### Computed values of maximum atomic spin moment and gap between filled and empty levels for point defects in crystals that contain oxygen

VASP calculations with MS-B86bl provided the maximum atomic spin moment and gap between filled and empty levels of the 11 point defects in crystals that contain oxygen in the table. Before these calculations, the structures had been relaxed with r2SCAN.

| crystal | crystal structure | defect | max. spin moment of an atom (μB) | gap between filled and empty levels (eV) |
|---|---|---|---|---|
| SrWO4 | I4_1/a | K-doped, cell of 24 atoms | 0.084 | 0.000 |
| GeNi2O4 | spinel | Cl-doped, cell of 56 atoms | 1.653 | 0.000 |
| ScVO4 | I4_1/a | Pb-doped, cell of 24 atoms | 0.198 | 0.000 |
| Mg2GeO4 | spinel | B-doped, cell of 56 atoms | 0.183 | 0.000 |
| Sr4SnO6 | R-3c | Sb-doped, cell of 44 atoms | 0.225 | 0.047 |
| TaInO4 | P2/c | Ge-doped, cell of 24 atoms | 0.313 | 0.069 |
| LiNbO3 | R3c | 25% Si | 1.004 | 0.135 |
| Si2N2O | Cmc2_1 | Na-doped, cell of 30 atoms | 0.549 | 0.430 |
| Ca2SnO4 | Pbam | Au-doped, cell of 28 atoms | 0.321 | 0.479 |
| Sr3GeO5 | P-43m | Bi-doped, cell of 36 atoms | 0.170 | 0.639 |
| SiO2 | I-42d | Sb-doped, cell of 48 atoms | 0.220 | 0.719 |

Of the crystals listed, Cl-doped GeNi2O4 has the largest maximum atomic spin moment (1.653 μB) and K-doped SrWO4 the smallest (0.084 μB). Among the crystals listed, the gap between filled and empty levels gives no clear indication of the maximum atomic spin moment.